Calculated minimum optical phonon frequency and volume per atom for crystals of two elements

Using Quantum ESPRESSO with PBEsol, we calculated the minimum optical phonon frequency and volume per atom for 9 crystals of two elements. The table shows what came out.

<table>
<tr><th>crystal</th><th>min. optical phonon at Γ (cm⁻¹)</th><th>volume per atom (Å³)</th></tr>
<tr><td>RuSi (NiAs type)</td><td>159</td><td>13.9</td></tr>
<tr><td>Al3Mo2 (I4/mmm)</td><td>144</td><td>15.1</td></tr>
<tr><td>SiSe2 (rutile)</td><td>-80</td><td>20.7</td></tr>
<tr><td>La2O3 (P6/mmm)</td><td>74</td><td>22.3</td></tr>
<tr><td>SiO2 (fluorite)</td><td>277</td><td>7.8</td></tr>
<tr><td>AlRu (NiAs type)</td><td>91</td><td>13.7</td></tr>
<tr><td>Fe3N (P-6m2)</td><td>131</td><td>9.0</td></tr>
<tr><td>MgZn (Fd-3m)</td><td>103</td><td>17.1</td></tr>
<tr><td>Hf2Ag (I4/mmm)</td><td>109</td><td>19.9</td></tr>
</table>

The volume per atom and the minimum optical phonon frequency mostly move in opposite directions here. Not every pair fits. RuSi has a volume per atom of 13.9 Å³ and Fe3N one of 9.0 Å³, so the volume per atom of RuSi is larger, but the minimum optical phonon frequency of RuSi is higher: 159 cm⁻¹, compared with 131 cm⁻¹ for Fe3N. We find a further case in Al3Mo2 and AlRu. With 15.1 Å³, the volume per atom of Al3Mo2 is larger than the 13.7 Å³ of AlRu, yet the minimum optical phonon frequency of Al3Mo2, 144 cm⁻¹, is higher than that of AlRu, 91 cm⁻¹. The table uses negative numbers for imaginary phonon frequencies. So wherever a negative frequency shows up, we can conclude that the structure is not stable in this form.